### Computed effective hole mass, density and minimum direct gap across crystals that contain cadmium

The table lists effective hole mass, density and minimum direct gap for 6 crystals that contain cadmium, all calculated with PBEsol in GPAW 26.7.0.

| crystal | hole mass (mₑ) | density (g/cm³) | minimum direct gap (eV) |
|---|---|---|---|
| Rb2CdCl4 (I4/mmm) | 0.69 | 3.289 | 3.655 |
| Zn3CdS4 (Amm2) | 0.42 | 4.204 | 1.756 |
| MgCd2S3 (P3m1) | 0.39 | 3.997 | 1.492 |
| CsKCdSe2 (P-4m2) | 1.13 | 4.298 | 1.182 |
| CdAg2SiS4 (I-42m) | 0.88 | 4.660 | 1.008 |
| MgZnCdO3 (Cm) | 0.52 | 5.272 | 0.801 |

There is a general tendency here for a larger minimum direct gap to go with a lower density. Zn3CdS4 goes against this: its minimum direct gap is larger than that of MgCd2S3 (1.756 eV against 1.492 eV), yet its density of 4.204 g/cm³ is higher than the 3.997 g/cm³ of MgCd2S3. Range of density: from 3.289 g/cm³ for Rb2CdCl4 up to 5.272 g/cm³ for MgZnCdO3.

Not all of these crystals need be possible to make. The calculations do not settle that, and some exist only on paper.